Below are the band gaps of 9 crystals that contain sodium. They were calculated with Quantum ESPRESSO, using PBEsol. The column for mean atomic mass was derived from the chemical formula, not calculated.

```
crystal	band gap (eV)	mean atomic mass (u)
NaAu2N (P4/mmm)	0.000	107.73
NaAgO (half-Heusler)	0.000	48.95
NaFe2Sb2 (I4/mmm)	0.000	75.64
Na2Li2ScNbN4 (Pm)	0.908	25.38
NaLaTi2O6 (Amm2)	1.984	35.36
NaLiZnS2 (I-4m2)	2.000	31.89
NaZr2AlO6 (Pmm2)	2.275	32.84
NaLiTa2O6 (Amm2)	2.519	48.78
K2Na3F5 (R-3m)	6.078	24.22
```

Crystals with a larger band gap mostly had a lower mean atomic mass. NaLiTa2O6 and Na2Li2ScNbN4 did not follow this tendency. NaLiTa2O6 had the larger band gap of the two (2.519 eV against 0.908 eV), but its mean atomic mass of 48.78 u was higher than the 25.38 u of Na2Li2ScNbN4.